# Mean nearest-neighbour distance and surface energy of films with (0001) faces that contain oxygen

For 9 films with (0001) faces that contain oxygen, mean nearest-neighbour distance and surface energy were calculated with PET-OMAD-S using UPET 0.3.1. The results are given below.

| crystal | crystal structure | film | mean nearest-neighbour distance (Å) | surface energy (J/m²) |
|---|---|---|---|---|
| SiO2(0001) | P3_121 | 5.5 Å | 1.58 | 2.352 |
| GeO2(0001) | P3_121 | 5.8 Å | 1.70 | 1.707 |
| GaInO3(0001) | R-3 | 4.7 Å | 1.99 | 1.258 |
| Ga2O3(0001) | R-3c | 4.5 Å | 1.83 | 1.173 |
| MgTiO3(0001) | R-3 | 18.5 Å | 1.89 | 1.105 |
| MgNiO3(0001) | R-3 | 13.5 Å | 1.89 | 0.892 |
| Y2O3(0001) | P-3m1 | 11.8 Å | 2.26 | 0.863 |
| SnO2(0001) | P3_121 | 8.3 Å | 1.95 | 0.546 |
| Lu2O3(0001) | P-3m1 | 11.4 Å | 2.23 | 0.349 |

The largest mean nearest-neighbour distance in the table belongs to Y2O3(0001) (2.26 Å), the smallest to SiO2(0001) (1.58 Å). In general, where the mean nearest-neighbour distance is larger, the surface energy is lower. Compare GaInO3(0001) (mean nearest-neighbour distance 1.99 Å, surface energy 1.258 J/m²) with MgNiO3(0001) (mean nearest-neighbour distance 1.89 Å, surface energy 0.892 J/m²). Here the crystal with the larger mean nearest-neighbour distance has the higher surface energy.